# Point defects in crystals that contain rubidium, with calculated maximum atomic spin moment and gap between filled and empty levels

This table lists the maximum atomic spin moment and gap between filled and empty levels of 7 point defects in crystals that contain rubidium. All values were calculated with HSE06 in VASP 6.6.1. Before these calculations, all structures had been relaxed with r2SCAN.

```
crystal    crystal structure                               defect  max. spin moment of an atom (μB)  gap between filled and empty levels (eV)
CsRbKCrF6              F-43m  Cs-on-Rb antisite, cell of 40 atoms                               2.9                                     5.984
Rb5CuSe3               P-62m           Sb-doped, cell of 27 atoms                               0.3                                     0.970
Rb2MnCl6               Fm-3m            I-doped, cell of 36 atoms                               3.4                                     1.270
RbCaF3      cubic perovskite          F vacancy, cell of 39 atoms                               0.0                                     1.391
Rb3Cr2Cl9           P6_3/mmc           Ta-doped, cell of 28 atoms                               3.3                                     0.576
RbCdF3      cubic perovskite          F vacancy, cell of 39 atoms                               0.1                                     0.731
RbLiSe                P4/nmm           Pt-doped, cell of 24 atoms                               0.6                                     1.162
```

Knowing the maximum atomic spin moment of a crystal in this table tells you little about its gap between filled and empty levels. The mean gap between filled and empty levels is 2.702 eV among the 3 crystals that contain fluorine and 0.994 eV among the others.